Computed distance to the site's neighbours and change in volume per atom for point defects in crystals that contain indium

This table collects PBE results for the distance to the site's neighbours and change in volume per atom of 12 point defects in crystals that contain indium. I performed the calculations with GPAW.

| crystal | crystal structure | defect | mean distance to neighbours (Å) | change in volume (%) |
|---|---|---|---|---|
| Ga2In3 | I4/mmm | Sn-doped, cell of 25 atoms | 3.39 | 0.273 |
| AlGa3InSb5 | R3m | Te-doped, cell of 30 atoms | 2.88 | 1.022 |
| AlIn5Sb6 | Cm | 20% Cd | 2.83 | -0.848 |
| In2CuAgTe4 | I-4 | Ge-doped, cell of 32 atoms | 2.79 | -0.508 |
| GaInAs2 | P-4m2 | Se-doped, cell of 32 atoms | 2.70 | 1.148 |
| LaInPtSi2 | Pmm2 | 25% Ge | 2.67 | 1.840 |
| GaIn2Sb3 | P3m1 | 8.33% Si | 2.65 | -0.812 |
| GaIn3Sb4 | Cm | 25% S | 2.65 | -4.141 |
| GaIn2As3 | P3m1 | 16.7% Ge | 2.57 | 0.593 |
| GaInSb2 | P3m1 | 12.5% Si | 2.53 | -3.745 |
| InBP2 | P-4m2 | Ge-doped, cell of 32 atoms | 2.39 | -1.333 |
| InN | wurtzite | 25% C | 2.23 | 1.902 |

The distance to the site's neighbours does not follow the change in volume per atom in any clear way here. I find a mean change in volume per atom of -1.705 % for the 5 crystals that contain antimony, and of 0.559 % for all others. In terms of change in volume per atom, InN with 25% C (1.902 %) and GaIn3Sb4 with 25% S (-4.141 %) mark the two ends of the set.